Calculated net spin moment per atom and work function of films that contain cobalt

Here we have 7 films that contain cobalt. For each one, the net spin moment per atom and work function were calculated with LDA in Quantum ESPRESSO. All structures had already been relaxed with PBE. The values here were calculated on those structures.

| crystal | crystal structure | film | net moment per atom (μB) | work function (eV) |
|---|---|---|---|---|
| Fe2CoAu(110) | Pmmm | 6.5 Å | 1.9 | 5.144 |
| FeCo2(0001) | CdI2 type | 18.5 Å | 1.9 | 5.310 |
| Co3Ru2(111) | – | 10 Å, Ru at the surface | 0.8 | 5.572 |
| CoPt(101) | P4/mmm | 10.9 Å | 1.2 | 5.584 |
| Co2Ni3H5(001) | – | 9 Å, Co at the surface | 0.3 | 5.137 |
| Co3Cu2(111) | – | 10 Å, Cu at the surface | 1.0 | 5.362 |
| Co2Rh(010) | Immm | 9.0 Å | 1.5 | 5.079 |

For these crystals, the work function and the net spin moment per atom show no clear link.